Calculated effective hole mass and band gap are given for 14 crystals that contain magnesium, using PBEsol as implemented in VASP. The structures used here come from relaxations with PBE. Band gaps calculated with PBEsol are usually smaller than measured ones.

| crystal | hole mass (mₑ) | band gap (eV) |
|---|---|---|
| MgZnCdTe3 (P3m1) | 0.2 | 0.9 |
| MgTe (wurtzite) | 0.4 | 2.3 |
| Mg4SiGe3N8 (P1) | 1.8 | 2.9 |
| Mg3Zn5Te8 (Cm) | 0.3 | 1.3 |
| Mg2ZnCd3Se5S (P3m1) | 0.3 | 0.8 |
| Mg4Si3GeN8 (P1) | 1.6 | 3.5 |
| MgZn3O4 (P-43m) | 0.6 | 1.2 |
| MgZn2GeO4 (P-42m) | 1.7 | 1.0 |
| MgSnPb4Te6 (P-3m1) | 0.1 | 0.6 |
| SrMgCl4 (P4/mmm) | 1.0 | 3.0 |
| Mg4ZnO5 (I4/mmm) | 0.8 | 2.5 |
| MgZn5Pb2Te8 (P3m1) | 0.5 | 0.8 |
| MgZn3CdTe5 (R3m) | 0.2 | 0.7 |
| MgZn2Se3 (P3m1) | 0.3 | 1.3 |

In general, effective hole mass and band gap rise together in this set. An exception is MgZn2GeO4, whose effective hole mass of 1.7 mₑ exceeds that of MgTe (0.4 mₑ), yet whose band gap (1.0 eV) is smaller than that of MgTe (2.3 eV).